### Work function and density of states near the Fermi level across films with (001) faces

We look at 12 films with (001) faces. Their work function and density of states near the Fermi level were calculated with r2SCAN. The code was GPAW. The atomic positions and cells were first relaxed with PBEsol.

| crystal | crystal structure | film | work function (eV) | DOS within 0.2 eV of the Fermi level (states/eV per atom) |
|---|---|---|---|---|
| YBi(001) | rock salt | 12.5 Å | 3.95 | 0.1 |
| TiC(001) | rock salt | 17.2 Å | 4.54 | 0.1 |
| NbGe2(001) | I4/mmm | 12.7 Å | 4.21 | 0.3 |
| Co2MoB4(001) | – | 12 Å, Co at the surface | 5.08 | 0.3 |
| NbO2(001) | C2/m | 18.9 Å | 2.49 | 0.4 |
| NiPd2IrGe2(001) | P-4m2 | 19.1 Å | 4.71 | 0.4 |
| PdSn4(001) | Ccce | 12.8 Å | 4.39 | 0.4 |
| VReW(001) | – | 13 Å, Re at the surface | 4.70 | 0.6 |
| RhGe(001) | P2_13 | 7.3 Å | 4.57 | 0.6 |
| TiGe2(001) | – | 11 Å, Ti at the surface | 4.10 | 0.6 |
| TiSiGe(001) | C2/c | 6.5 Å | 3.97 | 0.9 |
| TiVCo(001) | – | 10 Å, V at the surface | 3.87 | 1.0 |

There is no clear link between density of states near the Fermi level and work function in these data. The work function ranges from 2.49 eV for NbO2(001) to 5.08 eV for Co2MoB4(001).